Table of shear modulus, volume per atom and minimum optical phonon frequency for crystals that contain antimony

We consider 11 crystals that contain antimony. Their shear modulus, volume per atom and minimum optical phonon frequency were calculated with UPET at the PET-OMat-S level and are listed below. The column with the mean atomic mass requires no calculation, since it is determined by the formula alone.

| crystal | shear modulus (GPa) | mean atomic mass (u) | volume per atom (Å³) | min. optical phonon at Γ (cm⁻¹) |
|---|---|---|---|---|
| K5AuSb2 (R-3m) | 7 | 79.5 | 37.995 | 36 |
| ZrRuSb (P31m) | 55 | 104.7 | 19.351 | 65 |
| In5Cu3Sn3Sb (Amm2) | 7 | 103.6 | 24.730 | 16 |
| Ta3Nb3Sb2 (Pmm2) | 70 | 133.1 | 18.794 | 85 |
| Mn2AlSb (P2_1) | 42 | 64.7 | 15.601 | 93 |
| CrNiSb (P-62m) | 29 | 77.5 | 16.290 | 51 |
| Al5In3Sb8 (Cm) | 23 | 90.8 | 32.417 | 31 |
| GaSb2AsP2 (Cm) | 11 | 75.0 | 29.154 | 33 |
| Ga3In2BSb6 (Pmm2) | 26 | 98.3 | 29.743 | 35 |
| SrYbMg4Sb4 (P2/m) | 20 | 84.5 | 28.739 | 35 |
| Al2GaSb3 (Imm2) | 29 | 81.5 | 30.169 | 62 |

On the whole, the crystals with the higher shear modulus are also those with the higher minimum optical phonon frequency. Not every pair follows this pattern. For Al5In3Sb8 the shear modulus is 23 GPa and for K5AuSb2 it is 7 GPa, so Al5In3Sb8 has the higher shear modulus, yet the minimum optical phonon frequency of Al5In3Sb8, 31 cm⁻¹, is lower than the 36 cm⁻¹ of K5AuSb2.